This page collects the band gap, lattice parameter a and formation energy of 6 crystals of space group P3m1, as calculated with TM in VASP 6.6.1.

| crystal | band gap (eV) | a (Å) | formation energy (eV/atom) |
|---|---|---|---|
| Ge3C | 0.0 | 3.5670 | 0.5274 |
| In3NiCu | 0.0 | 4.4258 | −0.1220 |
| In3NiPd | 0.0 | 4.4342 | −0.3508 |
| ScIn5N6 | 0.3 | 3.5532 | −0.2644 |
| ScAl5N6 | 2.9 | 3.1624 | −1.4217 |
| ScGa5N6 | 2.0 | 3.2442 | −0.6920 |

The band gap decreases step by step along ScAl5N6 2.9 eV, ScGa5N6 2.0 eV, ScIn5N6 0.3 eV, in which one element is replaced by the one below it in the same group. There is a general tendency here: where the lattice parameter a is larger, the band gap is usually smaller. Of the crystals in the table, 3 contain scandium. Their mean band gap is 1.7 eV, while that of the others is 0.0 eV.